The table below contains 13 point defects in crystals that contain platinum, together with their change in volume per atom and substitution energy as calculated in VASP 6.6.1 with rev-vdW-DF2.

\begin{tabular}{lrrrr}
\hline
crystal & crystal structure & defect & change in volume (\%) & substitution energy (eV) \\
\hline
Pt4Se5S3 & P3m1 & I-doped, cell of 36 atoms & 3.8 & 0.79 \\
PtSe2 & CdI2 type & Te-doped, cell of 27 atoms & 3.1 & 1.48 \\
Hf2PtSe4S2 & P3m1 & Bi-doped, cell of 36 atoms & 3.1 & 1.15 \\
PtSn2Se5S & P3m1 & I-doped, cell of 36 atoms & 2.1 & 0.17 \\
CrPtSe4 & P-3m1 & Br-doped, cell of 24 atoms & 1.5 & -0.69 \\
Pt3Se5S & P3m1 & In-doped, cell of 36 atoms & 1.3 & -0.27 \\
PtSn2S6 & C2/m & Cl-doped, cell of 27 atoms & 0.4 & 0.15 \\
TiPtTe2Se2 & Pm & S-doped, cell of 24 atoms & -0.6 & -0.39 \\
ZrPtSe2S2 & P3m1 & Y-doped, cell of 24 atoms & -0.9 & -0.14 \\
Pt2TeSeS2 & P3m1 & P-doped, cell of 24 atoms & -1.4 & 0.16 \\
PtSn2Se2S4 & P-3m1 & P-doped, cell of 36 atoms & -2.6 & 1.65 \\
TiPtSe2S2 & P-3m1 & Fe-doped, cell of 24 atoms & -2.9 & 0.18 \\
PdPtSe3S & P2\_1 & Cl-doped, cell of 24 atoms & -3.0 & 0.36 \\
\hline
\end{tabular}

Among these crystals, the substitution energy of P-doped PtSn2Se2S4 is the highest, at 1.65 eV. That of Br-doped CrPtSe4 is the lowest, at -0.69 eV. No clear connection between the substitution energy and the change in volume per atom can be seen among these crystals.

The energies listed are those of neutral defects, with the pure elements as the reservoir for exchanged atoms.